Calculated values (PBEsol, the unnamed code) of the elastic constant C12, mean nearest-neighbour distance and band gap are listed for 8 crystals of space group P4/mmm that contain oxygen.

```
crystal    C12 (GPa)  mean nearest-neighbour distance (Å)  band gap (eV)
Ba2ScNbO6         89                                 2.16            0.6
Ba2NbAlO6        106                                 2.13            0.4
Sr2ZrHfO6        137                                 2.23            3.5
Ca6SiGeO2         28                                 2.52            0.0
Ba6SiGeO2         22                                 2.87            0.0
SrHfTi2O6        116                                 2.05            0.0
Sr6SiGeO2         23                                 2.70            0.0
Sr2NbAlO6         96                                 2.08            0.5
```

Range of the elastic constant C12: from 22 GPa for Ba6SiGeO2 to 137 GPa for Sr2ZrHfO6. Crystals with a larger mean nearest-neighbour distance mostly have a lower elastic constant C12. Sr2ZrHfO6 and Sr2NbAlO6 go against this. Sr2ZrHfO6 has the larger mean nearest-neighbour distance (2.23 Å against 2.08 Å), yet its elastic constant C12 is higher: 137 GPa against 96 GPa. Mean elastic constant C12: 24 GPa for the 3 crystals that contain germanium, 109 GPa for the rest. The elastic constant C12 falls step by step along Ca6SiGeO2 28 GPa, Sr6SiGeO2 23 GPa, Ba6SiGeO2 22 GPa, where one element is replaced by the next in its group.